# Table: density and mean nearest-neighbour distance of crystals that contain silver

This table gives calculated values of the density and mean nearest-neighbour distance for 13 crystals that contain silver. All calculations were carried out with PET-MAD-S 1.6 in UPET.

| crystal | density (g/cm³) | mean nearest-neighbour distance (Å) |
|---|---|---|
| LiAgSb2F12 (R-3m) | 3.54 | 1.939 |
| Zn2InAgSe4 (I-42m) | 5.51 | 2.506 |
| Ag3AsSe3 (R3c) | 6.29 | 2.491 |
| CuAgO (P4_322) | 6.74 | 1.911 |
| Li2AgPb (F-43m) | 7.24 | 2.904 |
| AlCd2Ag (F-43m) | 7.77 | 2.923 |
| In8Ag6BiSb (Cm) | 8.30 | 2.864 |
| InAg (R-3m) | 8.99 | 2.936 |
| Cu4AgSn (F-43m) | 9.37 | 2.610 |
| Cu3Ag (Cu3Au type) | 9.55 | 2.638 |
| Ag3Sb (Pmmn) | 9.58 | 2.964 |
| InAg3 (P-6m2) | 9.63 | 2.906 |
| AgAu2Sn (F-43m) | 13.42 | 2.922 |

The highest density here is that of AgAu2Sn, 13.42 g/cm³, and the lowest is found for LiAgSb2F12, 3.54 g/cm³. If the crystals are compared in pairs, the one with the higher density usually also has the larger mean nearest-neighbour distance. Compare Cu3Ag with AlCd2Ag: Cu3Ag has the higher density (9.55 g/cm³ against 7.77 g/cm³) but the smaller mean nearest-neighbour distance (2.638 Å against 2.923 Å).